Here we have 16 films that contain palladium, and for each one the table lists the work function and density of states near the Fermi level, all calculated with PBE in CP2K 2026.2. These calculations start from structures relaxed earlier with another method, namely PBEsol.

```
crystal          crystal structure                     film  work function (eV)  DOS within 0.2 eV of the Fermi level (states/eV per atom)
Pd2SiGe(100)                Pmn2_1                    6.9 Å               4.564                                                       0.38
NiPdSi2(001)                P2_1/m                   17.5 Å               4.672                                                       0.38
CuAgPdSn(100)               Pmn2_1                    9.0 Å               4.574                                                       0.38
ZnAl4Ag2Pd(010)               Amm2                    4.5 Å               4.300                                                       0.50
InAuPdSn(11-20)               P3m1                    8.4 Å               4.347                                                       0.51
Sc2GaPd2Sb(110)                  –   9 Å, Ga at the surface               3.434                                                       0.54
CoPdGe2(100)                Pmn2_1                    6.8 Å               4.432                                                       0.58
LaAl2Pd2(100)               P4/nmm                    8.8 Å               3.759                                                       0.71
Ta5Ga9Pd6(100)                   –  10 Å, Pd at the surface               4.627                                                       0.72
Sc2TaPd2Sb(110)                  –   9 Å, Ta at the surface               3.777                                                       0.77
LaPd2Ge2(100)               I4/mmm                    4.3 Å               3.833                                                       0.83
NaPd3(100)                  I4/mmm                    3.9 Å               3.355                                                       1.03
Hf2Pd(110)                  I4/mmm                    4.6 Å               3.965                                                       1.23
Pd3Ir2(001)                   Immm                    6.8 Å               4.653                                                       1.61
PdIr(11-20)                   R-3m                    6.8 Å               4.704                                                       1.74
PdPt(111)                        –   9 Å, Pt at the surface               5.754                                                       2.07
```

Nothing in the table has a work function above that of PdPt(111), 5.754 eV, or below that of NaPd3(100), 3.355 eV. Sorting these crystals by work function tells us nothing clear about their density of states near the Fermi level. Look at CuAgPdSn(100) and Pd3Ir2(001). Their work function is nearly the same (4.574 eV, 4.653 eV), but the density of states near the Fermi level is not: 0.38 states/eV per atom for CuAgPdSn(100), 1.61 states/eV per atom for Pd3Ir2(001).